Calculated minimum direct gap, formation energy and density of crystals that contain hydrogen

This table holds calculated values for 9 crystals that contain hydrogen. It gives their minimum direct gap, formation energy and density. r2SCAN in VASP was used.

| crystal | minimum direct gap (eV) | formation energy (eV/atom) | density (g/cm³) |
|---|---|---|---|
| Al3GaH12 (R-3m) | 3.77 | 0.02 | 1.5 |
| RbAuH2S2 (Pm) | 1.56 | -0.43 | 4.4 |
| BaLiH3 (cubic perovskite) | 3.18 | -0.63 | 3.8 |
| SrCaOsH6 (F-43m) | 2.92 | -0.68 | 5.2 |
| GaHO2 (R-3m) | 1.52 | -0.78 | 5.5 |
| LuGe3H3O6 (R3m) | 2.56 | -1.48 | 4.3 |
| Cd2SiH2O5 (Imm2) | 2.90 | -1.72 | 4.0 |
| CsKH2F4 (I422) | 7.29 | -2.40 | 3.2 |
| KHF2 (I4/mcm) | 8.07 | -2.44 | 2.5 |

The largest value of the density is 5.5 g/cm³, for GaHO2. The smallest is 1.5 g/cm³, for Al3GaH12. The density and the minimum direct gap tend to move in opposite directions. A higher density mostly goes with a smaller minimum direct gap. Compare SrCaOsH6 and LuGe3H3O6. SrCaOsH6 has a higher density, 5.2 g/cm³ against 4.3 g/cm³. Yet its minimum direct gap is larger, 2.92 eV against 2.56 eV. Mean density of the 3 crystals that contain oxygen: 4.6 g/cm³. Mean density of the others: 3.4 g/cm³.